The band gap, surface energy and electron affinity of 11 films that contain oxygen follow, all computed in SIESTA 5.4.2 with PBEsol.

```
crystal           crystal structure    film  band gap (eV)  surface energy (J/m²)  electron affinity (eV)
LaYO3(11-20)                  P-3m1   7.6 Å           3.20                   1.30                    0.74
BaSrZr2O6(100)                I-42m  11.6 Å           3.43                   1.30                    2.09
MgO(11-20)                 wurtzite   9.9 Å           3.16                   1.56                    2.34
NaAgO(110)                   I4/mmm  13.2 Å           1.48                   0.42                    2.36
ZrHfO4(100)                   I-4m2   4.0 Å           4.42                   0.95                    2.78
BaNiO3(11-20)                P6_3mc   5.6 Å           0.76                   0.99                    3.41
Na2TaNbO6(11-20)                R-3   8.2 Å           2.43                   1.27                    3.84
CdPdO2(110)                    Pmna   5.3 Å           0.64                   1.23                    4.45
LiGaO2(001)                I4_1/amd   6.4 Å           1.11                   1.30                    4.58
TiO2(100)                  P4_2/mnm   9.2 Å           2.37                   0.89                    5.19
PtGeO3(010)                      Cc  17.6 Å           0.37                   1.46                    5.35
```

Of all entries, PtGeO3(010) has the largest electron affinity, 5.35 eV, and LaYO3(11-20) the smallest, 0.74 eV. Across the table, electron affinities and band gaps mostly move in opposite directions. Not every pair follows the rule. The electron affinity of TiO2(100) is larger than that of BaNiO3(11-20), 5.19 eV against 3.41 eV, yet its band gap, 2.37 eV, is larger than that of BaNiO3(11-20), 0.76 eV. With almost equal electron affinities (2.34 eV and 2.36 eV), MgO(11-20) and NaAgO(110) still differ clearly in band gap: 3.16 eV against 1.48 eV.